The table below lists density and volume per atom for 13 crystals that contain chlorine. All values were calculated with PBE in VASP 6.6.1.

```
crystal          structure  density (g/cm³)  volume per atom (Å³)
Be2Cl               P6/mmm             1.75                  16.9
SiCl5               P6/mmm             1.94                  29.2
TiH2Cl              P4/mmm             2.24                  15.8
Cs2Cl3               P-3m1             2.80                  44.1
Ga2Cl3               P-3m1             2.85                  28.7
GaTeCl3   cubic perovskite             2.99                  33.7
CsGaCl              P4/nmm             3.05                  43.2
CoCl3           Cu3Au type             3.38                  20.3
Ga2PtCl4            P4/mmm             4.04                  28.0
Cd3Cl2               F-43m             4.19                  32.3
Ga3Cl               I4/mmm             4.41                  23.0
WCl3F2                P4mm             4.76                  19.1
AgPbCl4             P4/mmm             4.81                  26.3
```

No clear trend links the volume per atom to the density within this table. Dividing the mean atomic mass by the volume per atom gives the density. For mass in u and volume in Å³, a factor of 1.6605 converts the result to g/cm³. The density is highest for AgPbCl4 (4.81 g/cm³) and lowest for Be2Cl (1.75 g/cm³).